## Calculated density of states near the Fermi level and degree of spin polarisation near the Fermi level for a set of crystals of space group Pmmn

For 7 crystals of space group Pmmn, the density of states near the Fermi level and degree of spin polarisation near the Fermi level given below were computed with VASP at the r2SCAN level. The crystal structures entering these calculations had been optimized with PBEsol. The mean atomic mass is not a computed quantity but follows directly from the chemical formula.

\begin{tabular}{lrrr}
\hline
crystal & DOS within 0.2 eV of the Fermi level (states/eV per atom) & degree of spin polarisation (\%) & mean atomic mass (u) \\
\hline
Fe2TeSe & 0.882 & 39.1 & 79.6 \\
NaCoO2 & 0.501 & 57.0 & 28.5 \\
FeNi & 0.718 & 61.9 & 57.3 \\
FeNi3 & 0.691 & 63.4 & 58.0 \\
NiPt & 1.099 & 72.4 & 126.9 \\
CoPd & 0.901 & 73.3 & 82.7 \\
NiPd & 1.184 & 79.3 & 82.6 \\
\hline
\end{tabular}

The density of states near the Fermi level generally follows the degree of spin polarisation near the Fermi level, being higher in crystals whose degree of spin polarisation near the Fermi level is higher. One departure from the trend concerns FeNi3 and Fe2TeSe: the degree of spin polarisation near the Fermi level of FeNi3 is higher (63.4 % versus 39.1 %), yet its density of states near the Fermi level (0.691 states/eV per atom) is lower than that of Fe2TeSe (0.882 states/eV per atom). The highest degree of spin polarisation near the Fermi level in the table, 79.3 %, belongs to NiPd, and the lowest, 39.1 %, to Fe2TeSe. For the 3 entries that contain iron, the mean degree of spin polarisation near the Fermi level amounts to 54.8 %, as against 70.5 % for the rest.